**A comparison of crystals that contain nitrogen by band gap and minimum optical phonon frequency**

The table below lists the band gap and minimum optical phonon frequency of 6 crystals that contain nitrogen, all of which I calculated with PBE in VASP.

| crystal | structure | band gap (eV) | min. optical phonon at Γ (cm⁻¹) |
|---|---|---|---|
| InAlN2 | P4/mmm | 1.08 | -163 |
| In4AsP2N | R3m | 0.00 | 35 |
| CdSiN2 | R3m | 0.00 | 118 |
| Zr2N2O | P2_1/m | 1.04 | -38 |
| Al2PN | R3m | 0.00 | 152 |
| Hf5SiN8 | F-43m | 1.07 | 42 |

A similar band gap does not mean a similar minimum optical phonon frequency here. InAlN2 and Hf5SiN8 have band gaps of 1.08 eV and 1.07 eV, but minimum optical phonon frequencies of -163 cm⁻¹ and 42 cm⁻¹. As far as I can see, the minimum optical phonon frequency tends to be lower where the band gap is larger, with some exceptions. An example that breaks the pattern is Hf5SiN8 compared with In4AsP2N. Its band gap (1.07 eV) is larger than that of In4AsP2N (0.00 eV), and still its minimum optical phonon frequency (42 cm⁻¹) is higher than the 35 cm⁻¹ of In4AsP2N.

In the table, a negative frequency stands for an imaginary one, which means the structure is not stable in this form.